Computed Young's modulus, volume per atom and formation energy of selected crystals that contain bismuth

This table reports calculated Young's modulus, volume per atom and formation energy for 8 crystals that contain bismuth. The calculations used PET-OMat-S+D3(BJ) in UPET 0.3.1.

\begin{tabular}{lrrrr}
\hline
crystal & structure & Young's modulus (GPa) & volume per atom (Å³) & formation energy (eV/atom) \\
\hline
BiSbI6 & R-3 & 18 & 41.227 & -0.732 \\
BiSbTe3 & C2/m & 43 & 33.036 & -0.174 \\
BiSbTe3 & R3m & 44 & 32.885 & -0.173 \\
Bi4AsTe2Se2Br & Cm & 38 & 30.595 & -0.266 \\
Bi3Sb3Te5Se4 & Cm & 44 & 30.572 & -0.233 \\
Bi6Te3Se4S2 & Cm & 46 & 29.362 & -0.316 \\
InBi2SbSe6 & Cm & 48 & 27.104 & -0.388 \\
Ag2BiAsS4 & C2/m & 65 & 19.912 & -0.234 \\
\hline
\end{tabular}

Among the entries, the highest Young's modulus belongs to Ag2BiAsS4, at 65 GPa, and the lowest to BiSbI6, at 18 GPa. In most cases, the Young's modulus is lower where the volume per atom is larger. BiSbTe3 (C2/m) and Bi4AsTe2Se2Br run counter to this trend. The volume per atom is 33.036 Å³ for BiSbTe3 (C2/m) and 30.595 Å³ for Bi4AsTe2Se2Br, whereas the Young's modulus is 43 GPa and 38 GPa, so that the Young's modulus of BiSbTe3 (C2/m) is higher despite its larger volume per atom.